Calculated volume per atom and band gap for 12 crystals of space group P-43m are tabulated here. Method: PBEsol, program: VASP 6.6.1.

```
crystal      volume per atom (Å³)  band gap (eV)
LiBF4                         9.9          8.494
Zn3CdS4                      20.6          1.717
NbAg3Se4                     28.1          1.389
Ca4H7F                       13.0          0.854
Y3ScPt4Sb4                   22.6          0.501
Nb4Fe4SbAs3                  15.4          0.476
LuPtBi                       24.8          0.000
Co4N                         10.0          0.000
Ti4H3F5                       9.5          0.000
ZnHg3Se4                     27.2          0.000
Al3SbAs4                     25.1          0.000
Ge5C3                        14.3          0.000
```

The volume per atom is largest for NbAg3Se4 and smallest for Ti4H3F5, at 28.1 Å³ and 9.5 Å³. The volume per atom and the band gap show no clear relation in this table.